# Surface energy and mean nearest-neighbour distance of selected films with (001) faces that contain oxygen

Here are surface energy and mean nearest-neighbour distance of 15 films with (001) faces that contain oxygen. Every number comes from a SevenNet-0 calculation in SevenNet 0.13.0.

```
crystal       crystal structure    film  surface energy (J/m²)  mean nearest-neighbour distance (Å)
SiO2(001)                rutile   8.1 Å                  2.497                               1.7065
ZrSiO4(001)              I4_1/a   5.3 Å                  0.787                               1.7450
TiV3O8(001)                Immm   9.8 Å                  0.491                               1.8739
ScAlO3(001)                C2/m  19.2 Å                  0.887                               1.9312
PtO2(001)                  Pnnm   6.3 Å                  1.417                               1.9438
IrO2(001)                  Pa-3   7.3 Å                  1.045                               1.9520
RbReO4(001)              I4_1/a   9.7 Å                  0.145                               1.9592
ZrTiO4(001)                P2_1  10.3 Å                  1.970                               1.9737
ZnSnO3(001)                C2/m  18.0 Å                  0.555                               1.9795
ZnSb2O6(001)           P4_2/mnm  18.7 Å                  1.728                               1.9917
HfO2(001)              I4_1/amd   7.9 Å                  1.260                               2.0709
Y2HfO5(001)                Cmcm  10.9 Å                  1.192                               2.1038
HfSO(001)                 P2_13   8.5 Å                  1.232                               2.1543
RbBiO2(001)                C2/c   5.0 Å                  0.250                               2.2538
Cd4HgO5(001)               I4/m   7.1 Å                  0.490                               2.3445
```

Knowing the mean nearest-neighbour distance of a crystal here tells you little about its surface energy.